## Densities of states near the Fermi level of crystals of three elements

For 8 crystals of three elements we computed the densities of states near the Fermi level with v2-sregTM in VASP 6.6.1, and the results are collected in the table. The crystal structures were relaxed beforehand with r2SCAN, a different method from the one used for these values. Unlike the other columns, the mean atomic mass needs no calculation. It follows from the formula.

```
crystal,mean atomic mass (u),DOS within 0.2 eV of the Fermi level (states/eV per atom)
TiV2C2 (R-3m),35,0.35
TiAlCo2 (P4/mmm),48,0.74
BaRu2O6 (P-31m),48,0.61
Ti3Al2Mo (P-3m1),49,0.43
V2Zn5In (C222),68,0.41
TiAlAg2 (P4/mmm),73,0.55
V2Zn5Pt (C222),78,0.63
AgPtBi2 (P-3m1),180,0.35
```

Knowing the density of states near the Fermi level of a crystal in this table tells you little about its mean atomic mass.